Calculated maximum shift of a host atom and outward shift of the neighbours for magnesium vacancies

This table covers maximum shift of a host atom and outward shift of the neighbours for 13 magnesium vacancies. The numbers come from calculations. They were run in VASP with PBEsol.

```
crystal    crystal structure                                       defect  max. shift of a host atom (Å)  mean outward shift of neighbours (Å)
Mg4AlSb                 R-3m  Mg vacancy (10-fold site), cell of 23 atoms                          0.110                                −0.043
MgZnCdO3              Cmc2_1                 Mg vacancy, cell of 23 atoms                          0.355                                 0.181
MgCdHgSe3               P3m1                 Mg vacancy, cell of 23 atoms                          0.233                                −0.141
MgSiO3                  C2/m                 Mg vacancy, cell of 29 atoms                          0.223                                 0.014
Mg5CdO6                 C2/m   Mg vacancy (site 1 of 3), cell of 23 atoms                          0.158                                 0.128
MgO                rock salt                 Mg vacancy, cell of 53 atoms                          0.109                                 0.109
MgZnSe2                 P3m1                 Mg vacancy, cell of 35 atoms                          0.253                                −0.214
SrCa3Mg8                P3m1   Mg vacancy (site 4 of 4), cell of 35 atoms                          0.069                                −0.009
MgSnO3                   R-3                 Mg vacancy, cell of 39 atoms                          0.200                                 0.134
Mg2Hg                   Pnma   Mg vacancy (site 1 of 2), cell of 23 atoms                          0.223                                −0.045
Mg5ZnO6                 P31m   Mg vacancy (site 2 of 2), cell of 35 atoms                          0.346                                 0.263
MgCr2O4             I4_1/amd                 Mg vacancy, cell of 27 atoms                          0.083                                 0.082
MgCuSb          half-Heusler                 Mg vacancy, cell of 23 atoms                          0.059                                −0.059
```

The outward shift of the neighbours and the maximum shift of a host atom show no clear relation in this table. Consider the crystals that contain zinc. There are 3 of them. On average their maximum shift of a host atom is 0.318 Å, against 0.147 Å for the others.